**Single layers: band gap, ionisation energy and electron affinity**

For 12 single layers, we worked out the band gap, ionisation energy and electron affinity. The method was PBE, and the program was GPAW 26.7.0. The table shows the values. Before these calculations, the structures had been relaxed with a different method, rev-vdW-DF2.

```
crystal,band gap (eV),ionisation energy (eV),electron affinity (eV)
MoO3,1.631,8.449,6.818
ZnPtO2,0.636,5.690,5.055
CrBr3,1.618,6.239,4.621
PbSb2Te4,0.829,5.118,4.289
BP,0.940,5.024,4.084
PbIF,2.368,6.400,4.031
GaSe,2.006,5.841,3.834
GaTe,1.513,5.327,3.815
WS2,1.942,5.691,3.749
WMoTe4,1.109,4.772,3.663
GeS,1.641,4.943,3.303
GeC,2.138,4.830,2.692
```

Of all the crystals, MoO3 has the highest ionisation energy (8.449 eV). WMoTe4 has the lowest ionisation energy (4.772 eV). The electron affinity and the ionisation energy tend to rise together. A crystal with a larger electron affinity usually has a higher ionisation energy too. ZnPtO2 does not fit the trend when compared with PbIF. It has the larger electron affinity of the two (5.055 eV and 4.031 eV). However, its ionisation energy is lower (5.690 eV and 6.400 eV).